## Table of density and shear modulus, crystals of space group Cm that contain oxygen

This table covers 10 crystals of space group Cm that contain oxygen. The columns give density and shear modulus, calculated with MACE-MPA-0 in MACE.

```
crystal,density (g/cm³),shear modulus (GPa)
Si2Ge2SN4O,3.7,75
Rb6AlGaO6,4.0,12
MgGeO3,4.3,52
HfTiV2O8,4.9,49
Mg3Zn2HgO6,5.3,33
La3ScO6,5.5,41
Cd4B3SbO10,5.5,31
BaSrZrRuO6,6.1,59
SrZr2PbO6,6.3,50
HfGe2SnO8,6.3,60
```

Here the density says little about the shear modulus. No clear trend is seen.